**Table of density and bulk modulus for crystals of three elements**

In this round I calculated density and bulk modulus for 12 crystals of three elements using the unnamed plane-wave code with r2SCAN, and I list the values here.

| crystal | structure | density (g/cm³) | bulk modulus (GPa) |
|---|---|---|---|
| YNbO4 | P2_1 | 5.675 | 142.3 |
| TaVN2 | Imm2 | 11.094 | 349.6 |
| Al5GaAs6 | P31m | 3.958 | 75.3 |
| PbTiO3 | cubic perovskite | 8.259 | 192.9 |
| TiTaMo2 | Heusler | 10.787 | 207.7 |
| Mg2AsH | P4/mmm | 3.211 | 64.6 |
| YScN2 | P4/mmm | 5.118 | 186.0 |
| TiAl2Pt | P3m1 | 7.874 | 136.2 |
| Zr4HfO10 | I4/m | 7.114 | 259.8 |
| NaNbO3 | R3c | 4.547 | 118.8 |
| AlIn2Sb3 | P-3m1 | 6.463 | 57.8 |
| Cd2SeS | P4/mmm | 6.441 | 75.8 |

- As far as I can see, the bulk modulus tends to follow the density: where the density is higher, the bulk modulus is usually higher too.
- The trend fails for AlIn2Sb3 and NaNbO3. AlIn2Sb3 leads in density, 6.463 g/cm³ to 4.547 g/cm³, and yet its bulk modulus of 57.8 GPa is lower than the 118.8 GPa of NaNbO3.
- I see a further case with PbTiO3 and Zr4HfO10: PbTiO3 has the higher density (8.259 g/cm³, compared with 7.114 g/cm³ for Zr4HfO10), but its bulk modulus is lower, at 192.9 GPa against 259.8 GPa.
- I split the table: the mean density is 8.973 g/cm³ for the 3 crystals that contain titanium and 5.958 g/cm³ for the remaining ones.